I run PBEsol calculations in GPAW for 10 point defects in crystals that contain bromine, and the table shows the resulting substitution energy and gap between filled and empty levels.

```
crystal     crystal structure                                                               defect  substitution energy (eV)  gap between filled and empty levels (eV)
CsCdBr3              P6_3/mmc                                           Al-doped, cell of 30 atoms                       0.7                                       0.0
Sr2BBrN2                 R-3m                                            S-doped, cell of 24 atoms                       2.1                                       0.0
LiCrPBr                  P3m1                                           Te-doped, cell of 36 atoms                       1.4                                       0.0
NaBr                rock salt                                           Hg-doped, cell of 32 atoms                       3.3                                       0.0
Cs2IBr                 I4/mmm  Te-doped, −0.8% biaxial strain in the (001) plane, cell of 32 atoms                       3.1                                       0.0
Cs2AgBiBr6              Fm-3m                                            I-doped, cell of 30 atoms                       0.4                                       0.9
Ge2PBr                      –                                     I-doped, sheet, cell of 32 atoms                       0.3                                       1.1
SbSeBr                   Pnma                                            I-doped, cell of 24 atoms                       0.3                                       1.2
Li2BrCl                  Imma                                            I-doped, cell of 32 atoms                       0.8                                       4.6
LiBr                 wurtzite                                           Na-doped, cell of 36 atoms                       0.2                                       4.7
```

Averaged over the crystals that contain lithium, 3 in all, the gap between filled and empty levels is 3.1 eV. For the rest it is 0.5 eV. On the whole, the substitution energy falls as the gap between filled and empty levels rises: where the gap between filled and empty levels is larger, the substitution energy tends to be lower. Against this tendency, I-doped Li2BrCl has a larger gap between filled and empty levels than I-doped Cs2AgBiBr6 (4.6 eV against 0.9 eV) and yet a higher substitution energy (0.8 eV against 0.4 eV).